Electron affinity, ionisation energy and minimum direct gap of sheets that contain gallium

Using VASP 6.6.1 with rev-vdW-DF2, we obtained the electron affinity, ionisation energy and minimum direct gap of 8 sheets that contain gallium, listed in the table below.

```
crystal                               form  electron affinity (eV)  ionisation energy (eV)  minimum direct gap (eV)
GaBi2SbTe6                        2 layers                    4.93                    5.17                    0.460
Ga3In3Se4S2                       2 layers                    4.75                    5.86                    1.189
GaSe         turned 180°, Se over a hollow                    4.32                    5.64                    1.387
Ga2Se5                            2 layers                    4.24                    5.45                    1.443
GaSBr                             2 layers                    5.19                    6.56                    1.463
GaIn3Se3S                     single layer                    4.75                    6.20                    1.514
GaS                               3 layers                    4.21                    5.95                    1.757
GaInS3                            2 layers                    5.10                    6.86                    1.859
```

Crystals with a higher ionisation energy mostly have a larger minimum direct gap as well. Ga3In3Se4S2 and Ga2Se5 go against this tendency. Ga3In3Se4S2 has the higher ionisation energy (5.86 eV against 5.45 eV), yet its minimum direct gap, 1.189 eV, is smaller than that of Ga2Se5, 1.443 eV. Among the 5 crystals that contain sulfur, the minimum direct gap averages 1.556 eV. Outside this group the average is 1.097 eV. No crystal in the table exceeds the minimum direct gap of GaInS3, and none falls below that of GaBi2SbTe6.